### Computed maximum zone-centre phonon frequency without LO shift and minimum optical phonon frequency for crystals that contain lithium

For 13 crystals that contain lithium I calculated maximum zone-centre phonon frequency without LO shift and minimum optical phonon frequency with MACE-MPA-0+D3(BJ). The runs were done in MACE 0.3.16, and the results are in the table. The average atomic mass column is taken from the chemical formula, not computed.

| crystal | max. phonon at Γ, no LO shift (cm⁻¹) | min. optical phonon at Γ (cm⁻¹) | mean atomic mass (u) |
|---|---|---|---|
| Li3NO4 (Pnma) | 909.74 | 93.50 | 12.35 |
| NaLiO (I4/mmm) | 616.78 | -123.04 | 15.31 |
| LiCl (wurtzite) | 374.61 | 63.78 | 21.20 |
| LiCuO (I4/mmm) | 619.44 | 91.58 | 28.83 |
| Li2TaPO6 (P4/m) | 908.43 | -506.79 | 32.18 |
| NaLiTaNbO6 (R3) | 911.94 | 123.97 | 39.98 |
| Li2ReCl6 (R-3) | 323.16 | 92.40 | 45.87 |
| NaLiTa2O6 (Fm-3m) | 988.95 | -239.40 | 48.78 |
| LiZr2BiO6 (P4/mmm) | 790.90 | -247.73 | 49.44 |
| LiBiO3 (R-3c) | 653.79 | -153.25 | 52.78 |
| LiBiO2 (P4mm) | 492.01 | 206.65 | 61.98 |
| LiInSe2 (P-4m2) | 389.93 | 52.35 | 69.93 |
| LiBiBr4 (C2/m) | 249.68 | 44.73 | 89.26 |

Minimum optical phonon frequency and maximum zone-centre phonon frequency without LO shift show no clear relation in this table. The minimum optical phonon frequency of LiCuO (91.58 cm⁻¹) is close to that of Li2ReCl6 (92.40 cm⁻¹). Their maximum zone-centre phonon frequency without LO shift values, 619.44 cm⁻¹ and 323.16 cm⁻¹, are not. Negative entries in the phonon table are imaginary frequencies, printed with a minus sign by convention. They mean the structure is not stable in this form.